We consider 11 crystals that contain indium. Their volume per atom, density, density of states near the Fermi level and formation energy were calculated at the PBEsol level with VASP 6.6.1 and are listed in the table.

| crystal | structure | volume per atom (Å³) | density (g/cm³) | DOS within 0.2 eV of the Fermi level (states/eV per atom) | formation energy (eV/atom) |
|---|---|---|---|---|---|
| In3Pb5 | P3m1 | 28.431 | 10.08 | 0.56 | 0.02 |
| InCo2Ni | Cmmm | 12.648 | 9.56 | 1.57 | 0.25 |
| La2InRh2 | P4/mbm | 22.516 | 8.83 | 0.61 | -0.69 |
| InAuO2 | P3m1 | 16.505 | 8.65 | 0.40 | -0.47 |
| In3Cd5 | P3m1 | 22.889 | 8.22 | 0.40 | 0.04 |
| YInCo2 | Pmma | 17.171 | 7.77 | 1.34 | -0.28 |
| LaInNi2O6 | R3 | 10.691 | 7.25 | 0.39 | -1.71 |
| AlInCu | Fmmm | 16.906 | 6.72 | 0.36 | -0.03 |
| In4S | P-42_1c | 24.742 | 6.59 | 0.40 | -0.07 |
| In2AsN | P-4m2 | 21.144 | 6.25 | 0.16 | 0.09 |
| KInTeS | Pmm2 | 36.058 | 3.61 | 0.06 | -0.67 |

No systematic connection between the density of states near the Fermi level and the volume per atom is apparent in these results. Of all entries, KInTeS shows the largest volume per atom and LaInNi2O6 the smallest, at 36.058 Å³ and 10.691 Å³ respectively.